### Results for sheets that contain gallium: interlayer binding energy and layer spacing

Listed below are the interlayer binding energy and layer spacing of 6 sheets that contain gallium, each of them calculated at the PET-OMAD-S+D3(BJ) level with UPET 0.3.1.

\begin{tabular}{lrrr}
\hline
crystal & form & binding energy of the two layers (J/m²) & layer spacing (Å) \\
\hline
GaS & parallel, S over Ga & 0.4328 & 7.462 \\
GaInS2 & parallel, S over Ga & 0.4383 & 7.672 \\
GaSe & turned 180°, Se over Ga & 0.4708 & 7.746 \\
GaInSe2 & turned 180°, Se over Ga & 0.4776 & 7.963 \\
GaInTe2 & parallel, Te over a hollow & 0.4971 & 8.242 \\
GaInTeSe & parallel, Se over Ga & 0.5018 & 8.044 \\
\hline
\end{tabular}

In most cases, a crystal whose interlayer binding energy is higher than that of another also has the larger layer spacing of the two, though some pairs depart from this pattern. The comparison between GaInTeSe and GaInTe2 does not fit this picture. The interlayer binding energy of GaInTeSe is 0.5018 J/m², higher than the 0.4971 J/m² of GaInTe2, but the layer spacing of GaInTeSe is smaller, at 8.044 Å compared with 8.242 Å. The highest interlayer binding energy in the table is found for GaInTeSe, namely 0.5018 J/m², and the lowest for GaS, namely 0.4328 J/m².